This table gives calculated values of the gap between filled and empty levels, maximum shift of a host atom and defect formation energy for 19 oxygen interstitials. The calculations used PBEsol and were carried out in VASP.

```
crystal      crystal structure                                                                      defect  gap between filled and empty levels (eV)  max. shift of a host atom (Å)  defect formation energy (eV)
Na2Be3S4                 P-6m2                                            O interstitial, cell of 28 atoms                                       2.5                           0.98                          -2.4
Cs3HF2                    Immm                                            O interstitial, cell of 31 atoms                                       3.2                           0.94                          -3.5
KFeCl4                  P2_1/c                                            O interstitial, cell of 25 atoms                                       0.8                           0.87                           0.4
Mg2Ga3InO8                R-3m                                            O interstitial, cell of 29 atoms                                       2.2                           0.83                           1.8
Ga2O3                     R-3c                                            O interstitial, cell of 41 atoms                                       2.1                           0.73                           6.1
K2MoO4                  spinel                                            O interstitial, cell of 29 atoms                                       3.1                           0.73                           0.9
PbTe                 rock salt                                            O interstitial, cell of 33 atoms                                       0.5                           0.69                          -0.6
MgS                   wurtzite  O interstitial, +1.6% biaxial strain in the (0001) plane, cell of 37 atoms                                       2.8                           0.67                          -0.9
Mg3Zn5Se4S4                 Pm                                            O interstitial, cell of 33 atoms                                       1.6                           0.64                          -0.9
Li14P2N6O3                 P-3                                            O interstitial, cell of 26 atoms                                       3.8                           0.59                          -1.0
Sc2InN3                   Immm   O interstitial, +2.4% biaxial strain in the (001) plane, cell of 31 atoms                                       1.1                           0.56                           0.1
Al4Sb3As                 P-43m                                            O interstitial, cell of 33 atoms                                       0.8                           0.56                          -1.9
YInN2                     R-3m                                            O interstitial, cell of 29 atoms                                       1.7                           0.53                           0.1
AlSb               zinc blende                                            O interstitial, cell of 55 atoms                                       1.1                           0.52                          -2.1
TaNbO5                  Pmc2_1                                            O interstitial, cell of 29 atoms                                       2.0                           0.49                           1.1
Sc3Al3WO12                  R3                                            O interstitial, cell of 39 atoms                                       0.0                           0.42                           2.4
BaB6                      R-3m     O interstitial, +3% biaxial strain in the (111) plane, cell of 29 atoms                                       0.0                           0.38                          -2.1
Mg2Si             antifluorite                                            O interstitial, cell of 25 atoms                                       0.0                           0.35                          -3.3
Al2Ru                     Fddd                                            O interstitial, cell of 25 atoms                                       0.4                           0.32                          -0.5
```

As a rule, though with some deviations, the crystals whose maximum shift of a host atom is larger are also those whose gap between filled and empty levels is larger. A counterexample is provided by the O interstitial in KFeCl4 and the O interstitial in Li14P2N6O3. With a maximum shift of a host atom of 0.87 Å, the O interstitial in KFeCl4 exceeds the 0.59 Å of the O interstitial in Li14P2N6O3 in this respect, yet its gap between filled and empty levels is smaller: 0.8 eV, as opposed to 3.8 eV for the O interstitial in Li14P2N6O3. On average, the gap between filled and empty levels is 0.6 eV for the 4 crystals that contain aluminium and 1.8 eV for the others.

Energies are given for neutral defects, with the pure elements serving as the reference for atoms added or removed.